Minimum direct gap and effective electron mass of crystals that contain oxygen, calculated values

This entry collects the minimum direct gap and effective electron mass of 7 crystals that contain oxygen. The values are results of AM05 calculations performed with SIESTA. The crystal structures had previously been relaxed with PBEsol, and these calculations were made on the relaxed structures. It should be understood that the mean atomic mass follows from the formula and is not a calculated result.

```
crystal     structure  minimum direct gap (eV)  mean atomic mass (u)  electron mass (mₑ)
Zn2GeSn2O8       C2/m                    1.726                    44               0.275
SrCaHf2O6       Fm-3m                    3.622                    58               0.470
Sr3Zr2TiO9       Cmmm                    2.841                    42               0.606
W3MoO12            P4                    0.577                    52               0.215
Si2CO6             C2                    6.417                    18               0.621
TaInO4           P2/c                    3.735                    60               0.998
BaZr2PbO6        Amm2                    3.701                    62               0.602
```

- The minimum direct gap ranges from 0.577 eV for W3MoO12 to 6.417 eV for Si2CO6.
- As a rule, the effective electron mass and the minimum direct gap rise together in this table, although individual crystals may depart from this.
- An exception is found in Sr3Zr2TiO9 and SrCaHf2O6. The effective electron mass of Sr3Zr2TiO9 is larger (0.606 mₑ against 0.470 mₑ), but its minimum direct gap, at 2.841 eV, is smaller than that of SrCaHf2O6, at 3.622 eV.